Calculated volume per atom, maximum atomic spin moment and band gap for 6 crystals of space group R-3 are tabulated here. Method: PBE, program: VASP. Unlike the other columns, the mean atomic mass needs no calculation: the formula fixes it.

<table>
<tr><th>crystal</th><th>mean atomic mass (u)</th><th>volume per atom (Å³)</th><th>max. spin moment of an atom (μB)</th><th>band gap (eV)</th></tr>
<tr><td>MnWF6</td><td>44</td><td>16.5</td><td>4.517</td><td>0.0</td></tr>
<tr><td>BaCo2P2O8</td><td>34</td><td>12.5</td><td>2.599</td><td>0.0</td></tr>
<tr><td>Mn3SeO6</td><td>34</td><td>11.3</td><td>3.972</td><td>0.0</td></tr>
<tr><td>VMnO3</td><td>31</td><td>10.3</td><td>4.096</td><td>0.0</td></tr>
<tr><td>Li3CuF6</td><td>20</td><td>10.6</td><td>1.068</td><td>1.0</td></tr>
<tr><td>Li8VO6</td><td>13</td><td>8.3</td><td>0.968</td><td>0.0</td></tr>
</table>

In most cases a higher mean atomic mass comes with a larger volume per atom. VMnO3 and Li3CuF6 run against this: VMnO3 has the higher mean atomic mass (31 u against 20 u), yet its volume per atom is smaller, 10.3 Å³ against 10.6 Å³.